# Films with (001) faces: band gap and ionisation energy

We calculated the band gap and ionisation energy of 9 films with (001) faces. The method was r2SCAN+D3(BJ). The calculations ran in VASP. Structure relaxation was done separately, with PBEsol.

\begin{tabular}{lrrrr}
\hline
crystal & crystal structure & film & band gap (eV) & ionisation energy (eV) \\
\hline
RbCl(001) & rock salt & 6.5 Å & 5.57 & 6.3 \\
SiO2(001) & P4\_12\_12 & 5.2 Å & 3.85 & 8.3 \\
Ba2SnO4(001) & I4/mmm & 19.9 Å & 3.08 & 3.9 \\
MgZnO2(001) & – & 12 Å, Zn at the surface & 1.71 & 6.0 \\
BaSeS3(001) & P2\_1/m & 13.6 Å & 1.38 & 5.1 \\
SiGeSn(001) & C2/m & 16.0 Å, H-capped & 0.80 & 4.7 \\
Mg2ZnCdO4(001) & – & 12 Å, Cd at the surface & 0.76 & 4.4 \\
ZnBi(001) & Pbca & 8.3 Å & 0.25 & 4.2 \\
CaMgSi(001) & Pnma & 16.5 Å & 0.24 & 2.6 \\
\hline
\end{tabular}

The ionisation energy ranges from 2.6 eV for CaMgSi(001) to 8.3 eV for SiO2(001). As a rule, a larger band gap goes with a higher ionisation energy in this table. An exception is Ba2SnO4(001). Its band gap of 3.08 eV is larger than the 0.80 eV of SiGeSn(001). Its ionisation energy of 3.9 eV is lower than the 4.7 eV of SiGeSn(001).